# Calculated minimum direct gap and effective hole mass for crystals of space group I-4m2

These 17 crystals of space group I-4m2 are listed with their minimum direct gap and effective hole mass, which we calculated with PBE in CP2K. Before these calculations, the structures had been relaxed with PBEsol.

```
crystal     minimum direct gap (eV)  hole mass (mₑ)
Ga2InAs2P                      0.40           0.075
Cd5TeSe4                       0.47           0.147
Al6GaSb7                       0.99           0.160
Al5Sb2P3                       0.89           0.265
YSc2InN4                       0.74           0.409
Al2Ga5InN8                     1.80           0.445
Y2GeS4                         1.37           0.530
TaSi2BiO8                      1.70           0.563
La3Ti2N3O4                     0.98           0.580
ZrSO                           0.77           0.806
Li2ScInO4                      3.40           0.849
ScTaO4                         3.17           1.810
HfSi2GeO8                      1.49           1.931
HfTiSi2O8                      2.71           2.133
YTaO4                          3.22           2.804
Lu2AsPO8                       4.24           3.730
Hf2TiSiO8                      3.76           4.314
```

The largest effective hole mass belongs to Hf2TiSiO8, at 4.314 mₑ, and the smallest effective hole mass to Ga2InAs2P, at 0.075 mₑ. Crystals with a larger effective hole mass tend to have a larger minimum direct gap as well, though not in every case. The trend fails for ZrSO and Al2Ga5InN8. ZrSO leads in effective hole mass, 0.806 mₑ to 0.445 mₑ, and yet its minimum direct gap of 0.77 eV is smaller than the 1.80 eV of Al2Ga5InN8.